## Table of formation energy, density of states near the Fermi level and volume per atom: crystals that contain nitrogen

This table holds calculated formation energy, density of states near the Fermi level and volume per atom for 11 crystals that contain nitrogen. The calculations were done in Quantum ESPRESSO 7.5 at the PBE+D3(BJ) level. Mind that the mean atomic mass is not calculated here. It is fixed by the chemical formula.

```
crystal	structure	formation energy (eV/atom)	DOS within 0.2 eV of the Fermi level (states/eV per atom)	mean atomic mass (u)	volume per atom (Å³)
B2SbN	Cmm2	0.63	0.232	39.3	14.93
AlAsPN	P-6m2	0.63	0.651	36.7	16.26
InN	WC type	0.53	0.158	64.4	13.14
InBSbN	Cm	0.39	0.343	65.3	18.15
MgSiN2	P-6m2	0.39	0.615	20.1	12.86
In2B2PN3	P3m1	0.29	0.275	40.5	13.14
AlPN2	P-6m2	0.01	0.380	21.5	12.21
Al2B2SbN3	R3m	-0.49	0.106	29.9	11.05
AlB3SbN3	P3m1	-0.52	0.109	27.9	9.59
Al2B2AsN3	R3m	-0.61	0.098	24.1	10.18
Al2B2PN3	R3m	-0.62	0.065	18.6	9.64
```

The density of states near the Fermi level ranges from 0.065 states/eV per atom for Al2B2PN3 to 0.651 states/eV per atom for AlAsPN. On the whole, a higher density of states near the Fermi level goes together with a higher formation energy in this table.

One exception is AlPN2. Its density of states near the Fermi level is higher than that of InN (0.380 states/eV per atom against 0.158 states/eV per atom), and still its formation energy, at 0.01 eV/atom, is lower than that of InN, at 0.53 eV/atom. MgSiN2 and B2SbN form a further exception. Of the two, MgSiN2 has the higher density of states near the Fermi level, 0.615 states/eV per atom versus 0.232 states/eV per atom for B2SbN. Its formation energy, however, is lower: 0.39 eV/atom for MgSiN2 and 0.63 eV/atom for B2SbN.